Films that contain titanium compared by density of states near the Fermi level and work function

Here we compare 9 films that contain titanium. We calculate their density of states near the Fermi level and work function with rev-vdW-DF2, using CP2K 2026.2. r2SCAN supplies the relaxed structures on which these calculations rest.

| crystal | crystal structure | film | DOS within 0.2 eV of the Fermi level (states/eV per atom) | work function (eV) |
|---|---|---|---|---|
| HfTiNbC3(110) | I4mm | 8.9 Å | 0.2 | 4.246 |
| HfTi4N4(001) | I4/m | 8.4 Å | 0.5 | 3.107 |
| Hf2TiCN2(11-20) | P3m1 | 9.5 Å | 0.4 | 3.541 |
| TiCu(001) | P4/nmm | 17.5 Å | 1.0 | 3.836 |
| TiSi(001) | Pnma | 5.0 Å | 1.2 | 4.532 |
| Ti3CN2(010) | Cmmm | 12.7 Å | 0.4 | 3.732 |
| TiW(100) | Cmmm | 11.0 Å | 1.3 | 3.762 |
| HfTi3N2(010) | Amm2 | 6.9 Å | 0.8 | 3.656 |
| TiTaSi2Ge2(100) | C2 | 4.3 Å | 0.5 | 4.566 |

Knowing the work function of a crystal in this table tells us little about its density of states near the Fermi level. For Ti3CN2(010) and TiW(100), the work function is almost equal at 3.732 eV and 3.762 eV, whereas the density of states near the Fermi level comes to 0.4 states/eV per atom and 1.3 states/eV per atom.